Selected films with (010) faces that contain silicon: calculated mean nearest-neighbour distance and surface energy

This table contains calculated mean nearest-neighbour distance and surface energy for 9 films with (010) faces that contain silicon. Method: PET-OMat-S. Code: UPET.

| crystal | crystal structure | film | mean nearest-neighbour distance (Å) | surface energy (J/m²) |
|---|---|---|---|---|
| PtIrSi2(010) | Pmc2_1 | 18.1 Å | 2.3910 | 2.0 |
| NiPtSi2(010) | Pmc2_1 | 17.6 Å | 2.3338 | 1.8 |
| Si2GeC(010) | Cm | 5.2 Å | 2.0026 | 0.9 |
| Ti2VSi3(010) | Amm2 | 5.6 Å | 2.5362 | 2.0 |
| Si3Ge4Sn2C(010) | Imm2 | 6.0 Å | 2.3757 | 0.9 |
| Ti2SiGe(010) | C2/m | 3.6 Å | 2.6476 | 1.5 |
| ZrTiSi2(010) | Pmc2_1 | 15.5 Å | 2.5349 | 2.1 |
| W2Si3Ge(010) | Amm2 | 6.9 Å | 2.5722 | 1.9 |
| Ni2Si(010) | Pnma | 5.6 Å | 2.3066 | 2.0 |

- Although PtIrSi2(010) and Si3Ge4Sn2C(010) nearly agree in mean nearest-neighbour distance, at 2.3910 Å and 2.3757 Å, their values of surface energy are distinct: 2.0 J/m² and 0.9 J/m².
- No clear relation between mean nearest-neighbour distance and surface energy appears in this table.
- Within the table, the 4 crystals that contain germanium show a mean surface energy of 1.3 J/m², compared with 2.0 J/m² for those that do not.